For 7 crystals with the cubic Laves structure that contain iridium, the density, formation energy and lattice parameter a given below were calculated at the PET-OMat-S level using UPET. The mean atomic mass is not a calculated result but follows directly from the chemical formula.

| crystal | density (g/cm³) | formation energy (eV/atom) | mean atomic mass (u) | a (Å) |
|---|---|---|---|---|
| Ir2W | 20.05 | 0.29 | 189.4 | 7.22 |
| SrIr2 | 13.46 | −0.26 | 157.4 | 7.75 |
| CaIr2 | 12.97 | −0.46 | 141.5 | 7.58 |
| HfIr2 | 18.47 | −0.67 | 187.6 | 7.40 |
| ZrIr2 | 15.44 | −0.70 | 158.6 | 7.42 |
| LaIr2 | 15.00 | −0.73 | 174.5 | 7.74 |
| YIr2 | 14.44 | −0.82 | 157.8 | 7.58 |

The largest lattice parameter a in the table belongs to SrIr2 (7.75 Å). The smallest belongs to Ir2W (7.22 Å). A higher density is, for the most part, accompanied by a smaller lattice parameter a. The tendency does not hold for LaIr2 compared with CaIr2. Although the density of LaIr2 is higher, 15.00 g/cm³ as opposed to 12.97 g/cm³, its lattice parameter a of 7.74 Å is larger than the 7.58 Å of CaIr2.